We calculated the density of states near the Fermi level and Fermi velocity for 15 crystals of two elements, using LDA (VWN) in FLEUR, and collected the results in the table that follows. The starting point is a set of structures relaxed with PBE, a different method from the one behind these results. The mean atomic mass isn't a result of the calculations. It follows directly from the formula.

| crystal | structure | DOS within 0.2 eV of the Fermi level (states/eV per atom) | mean Fermi velocity (×10⁵ m/s) | mean atomic mass (u) |
|---|---|---|---|---|
| TaP | WC type | 0.2 | 3.57 | 106.0 |
| GePb | zinc blende | 0.2 | 8.24 | 139.9 |
| LiIn | Fd-3m | 0.2 | 6.42 | 60.9 |
| MgAu | CsCl type | 0.3 | 13.01 | 110.6 |
| InAg3 | Cu3Au type | 0.3 | 12.14 | 109.6 |
| Al2Pd | antifluorite | 0.4 | 10.48 | 53.5 |
| NbAl | WC type | 0.7 | 4.72 | 59.9 |
| MnTe | rock salt | 0.8 | 4.82 | 91.3 |
| AlRu | CsCl type | 0.8 | 5.52 | 64.0 |
| YSi | rock salt | 0.9 | 5.33 | 58.5 |
| VNi2 | Immm | 0.9 | 3.35 | 56.1 |
| VN | zinc blende | 1.1 | 2.32 | 32.5 |
| FeRu | Cmmm | 1.4 | 3.51 | 78.5 |
| VRu | CsCl type | 1.6 | 2.90 | 76.0 |
| HfTi | Cmmm | 1.9 | 2.95 | 113.2 |

If you split the table, the 3 crystals that contain ruthenium come to a mean density of states near the Fermi level of 1.3 states/eV per atom, and the rest to 0.7 states/eV per atom. If you sort by density of states near the Fermi level, the Fermi velocities tend to drop as you go, so a higher density of states near the Fermi level mostly goes with a lower Fermi velocity. An exception is Al2Pd: its density of states near the Fermi level is higher than that of TaP (0.4 states/eV per atom against 0.2 states/eV per atom), yet its Fermi velocity is higher (10.48 ×10⁵ m/s against 3.57 ×10⁵ m/s). Comparing MgAu with GePb gives another case that breaks the pattern, since MgAu has the higher density of states near the Fermi level, 0.3 states/eV per atom compared with 0.2 states/eV per atom, and yet its Fermi velocity of 13.01 ×10⁵ m/s is higher than the 8.24 ×10⁵ m/s of GePb.